### Computed volume per atom, lattice parameter b and density for crystals of space group Pm that contain arsenic

Listed below are the volume per atom, lattice parameter b and density of 14 crystals of space group Pm that contain arsenic, as calculated with PET-MAD-S 1.6+D3(BJ) using UPET 0.3.1.

```
crystal        volume per atom (Å³)   b (Å)  density (g/cm³)
Bi2SbAsTe5Se                 31.825  4.2390             6.95
Al5GaSb3As3                  25.643  4.1527             4.29
Al3Ga2In5As10                25.157  4.1355             5.09
Al2GaIn2As5                  24.607  4.1044             4.91
Al2Ga2BiAs3                  24.681  4.0861             5.27
GaInAsP                      23.772  4.0556             5.07
Al3GaInAs5                   23.558  4.0490             4.51
AlGa3SbAs2P                  23.181  4.0248             4.82
Al5GaAs6                     22.559  3.9977             4.01
SbAsSeSI2                    29.735  3.9968             5.23
Ga10SbAsP8                   20.924  3.8866             4.53
Sb7AsS12                     24.247  3.8117             4.49
TaGaAs2Br2                   23.397  3.5931             6.63
Ti2AsPCl2                    20.310  3.4529             3.71
```

In general, a larger volume per atom is accompanied by a larger lattice parameter b. Counter to this tendency, the lattice parameter b of SbAsSeSI2 (3.9968 Å) is smaller than that of Al2GaIn2As5 (4.1044 Å), even though the volume per atom of SbAsSeSI2 is larger (29.735 Å³ vs 24.607 Å³).

The volume per atom is largest for Bi2SbAsTe5Se (31.825 Å³) and smallest for Ti2AsPCl2 (20.310 Å³). When the crystals are divided according to whether they contain phosphorus, the mean volume per atom is 22.047 Å³ for the 4 that do and 25.541 Å³ for those that do not.